### Calculated density of states near the Fermi level and substitution energy of cadmium-doped crystals

For 12 cadmium-doped crystals, the table gives density of states near the Fermi level and substitution energy as calculated with r2SCAN in VASP.

| crystal | crystal structure | defect | DOS within 0.4 eV of the Fermi level (states/eV per atom) | substitution energy (eV) |
|---|---|---|---|---|
| In2Pt | antifluorite | Cd-doped, cell of 24 atoms | 0.39 | 0.4 |
| Cu2AgSn | P-6m2 | Cd-doped, cell of 32 atoms | 0.38 | 0.2 |
| LiAuSn2 | P-3m1 | Cd-doped, cell of 36 atoms | 0.33 | 0.8 |
| Al2In | CdI2 type | Cd-doped, cell of 27 atoms | 0.38 | 0.1 |
| ZrAu2 | I4/mmm | Cd-doped, cell of 27 atoms | 0.54 | 1.3 |
| In | I4/mmm | Cd-doped, cell of 27 atoms | 0.42 | 0.1 |
| Ti2O3 | R-3c | Cd-doped, cell of 40 atoms | 0.46 | 4.1 |
| AlFeCo2 | Heusler | Cd-doped, cell of 32 atoms | 0.47 | 3.0 |
| TiAl5Ru6 | Cmmm | Cd-doped, cell of 36 atoms | 0.74 | 3.2 |
| MnAl12 | Im-3 | Cd-doped, cell of 26 atoms | 0.30 | 0.8 |
| TiSi | Pnma | Cd-doped, cell of 32 atoms | 0.45 | 2.7 |
| AlPt3 | Cu3Au type | Cd-doped, cell of 32 atoms | 0.62 | 2.1 |

A higher density of states near the Fermi level tends to go with a higher substitution energy. Exceptions exist. For Cd-doped In, the density of states near the Fermi level is 0.42 states/eV per atom and the substitution energy 0.1 eV, for Cd-doped LiAuSn2 they are 0.33 states/eV per atom and 0.8 eV, so the density of states near the Fermi level of Cd-doped In is higher while its substitution energy is lower. The mean substitution energy is 3.3 eV among the 3 crystals that contain titanium and 1.0 eV among the rest.

Only neutral defects are considered, and atoms added or removed are exchanged with the pure elements.